## Computed effective electron mass and effective hole mass for a set of single layers

In the table, 7 single layers are listed together with their effective electron mass and effective hole mass, obtained from vdW-DF-cx calculations performed in SIESTA. All structures were relaxed beforehand with rev-vdW-DF2, and these geometries were kept for the present calculations.

```
crystal  electron mass (mₑ)  hole mass (mₑ)
In2BrCl               0.338            0.60
MoTe2                 0.567            0.70
CrSiTe3               0.621            0.27
AlTlBr4               0.590            0.64
W2TeSe3               0.450            0.51
WMoTe4                0.441            0.54
MoO3                  0.589            1.19
```

The effective electron masses and effective hole masses in the table show no consistent connection. The effective electron masses range from 0.338 mₑ for In2BrCl to 0.621 mₑ for CrSiTe3. The effective electron mass hardly distinguishes AlTlBr4 from MoO3, at 0.590 mₑ and 0.589 mₑ, whereas their effective hole masses differ markedly, 0.64 mₑ against 1.19 mₑ.